## Crystals that contain molybdenum: elastic constant C12, elastic constant C44, c-axis product of resistivity and mean free path and Poisson's ratio

Here we have 12 crystals that contain molybdenum, and for each one the elastic constant C12, elastic constant C44, c-axis product of resistivity and mean free path and Poisson's ratio were calculated with PBEsol, using VASP.

```
crystal,structure,C12 (GPa),C44 (GPa),c-axis product of resistivity and mean free path (×10⁻¹⁶ Ω m²),Poisson's ratio
WMoC2,P-3m1,260.06,329.1,15.486,0.2378
TaMoN,R3m,229.15,71.3,9.141,0.3748
TaW2Mo,P4/mmm,223.21,115.0,9.691,0.3059
NbMo5,P4/mmm,167.28,99.3,7.245,0.3082
AlWMo,I4mm,164.96,93.8,6.920,0.3009
TiTa2Mo3,P4/mmm,156.69,41.0,6.071,0.3837
Ta2NbMo3,P4/mmm,156.59,72.7,7.421,0.3348
NbMo2,I4/mmm,154.27,87.3,8.883,0.3145
NbMoSi4,P4/mmm,149.98,201.5,51.526,0.1841
TiMoN,R3m,132.11,17.1,11.139,0.3859
MoGe,WC type,117.31,184.6,13.278,0.2863
Pt2WMo,P4/mmm,97.39,205.2,9.428,0.2812
```

If you run down the column, WMoC2 has the highest elastic constant C44 at 329.1 GPa, and TiMoN has the lowest at 17.1 GPa. On the whole, the higher the elastic constant C44, the lower the Poisson's ratio, as a rule rather than without fail. Compare WMoC2 with NbMoSi4. The elastic constant C44 is higher for WMoC2 (329.1 GPa against 201.5 GPa), but the Poisson's ratio of WMoC2 is higher (0.2378 against 0.1841).